### Computed values of substitution energy, distance to the site's neighbours and change in volume per atom for point defects in crystals that contain indium

MACE calculations at the MACE-MPA-0 level were carried out for 9 point defects in crystals that contain indium, and the resulting substitution energy, distance to the site's neighbours and change in volume per atom are tabulated below.

```
crystal     crystal structure                      defect  substitution energy (eV)  mean distance to neighbours (Å)  change in volume (%)
ScAl2InO6                  R3  Cd-doped, cell of 40 atoms                     6.164                           2.2584                   5.5
GaIn3As4                P-43m  Pb-doped, cell of 32 atoms                     1.058                           2.7814                   2.5
Al2InAsP2                P3m1  Ge-doped, cell of 24 atoms                     1.558                           2.4703                   1.6
Ga2In4As5P               P3m1  Sn-doped, cell of 36 atoms                     0.973                           2.7602                   1.2
InSb              zinc blende  Zr-doped, cell of 32 atoms                     0.543                           2.8211                   0.4
AlIn3N4                    Cm   O-doped, cell of 32 atoms                    −2.733                           2.2111                   0.1
LaIn5Ir                P4/mmm  Hg-doped, cell of 28 atoms                     0.240                           3.3397                  −0.2
Ti6AlInC2              P4/mmm  Zn-doped, cell of 40 atoms                     0.716                           2.8989                  −0.3
InN               zinc blende  Ge-doped, cell of 32 atoms                    −0.323                           1.9230                  −2.3
```

Crystals with a higher substitution energy tend to have a larger change in volume per atom as well. This tendency is not followed by Zn-doped Ti6AlInC2 and O-doped AlIn3N4. Although Zn-doped Ti6AlInC2 has the higher substitution energy (0.716 eV against −2.733 eV), its change in volume per atom is smaller (−0.3 % against 0.1 %). The defects are taken as neutral, and their energies refer to atoms exchanged with the pure elements.